The table lists the minimum direct gaps of 11 crystals that contain calcium, which we calculate with r2SCAN+rVV10 in VASP. We take the crystal structures as relaxed with PBEsol and do not relax them again. The formula fixes the mean atomic mass, so this column is not a calculated result.

```
crystal             mean atomic mass (u)  minimum direct gap (eV)
CaCO3 (R-3c)                        20.0                     5.79
Ca3AsPO8 (R3m)                      27.2                     5.11
K2CaC2O6 (R-3m)                     21.7                     5.05
CaLiNbSnO6 (F-43m)                  35.5                     3.97
Ca3SbPO8 (R3m)                      30.8                     3.93
BaCa3O4 (C2/m)                      40.2                     3.46
CaTi2PbO6 (Pmm2)                    43.9                     3.11
CaLiHfNbO6 (F-43m)                  41.4                     3.04
CaLiP (P-62m)                       26.0                     1.73
Ca2TaGaN4 (P4mm)                    48.4                     1.65
CaCd2SbP (P3m1)                     83.5                     0.15
```

Sorting by minimum direct gap, we find that the mean atomic mass mostly falls as the minimum direct gap rises. CaLiNbSnO6 departs from this tendency. Its minimum direct gap is larger than that of CaLiP (3.97 eV against 1.73 eV), but its mean atomic mass is higher (35.5 u against 26.0 u). The largest value of the minimum direct gap belongs to CaCO3 (5.79 eV) and the smallest to CaCd2SbP (0.15 eV). We do not establish here that all of these crystals can be made. Some of them exist only on paper.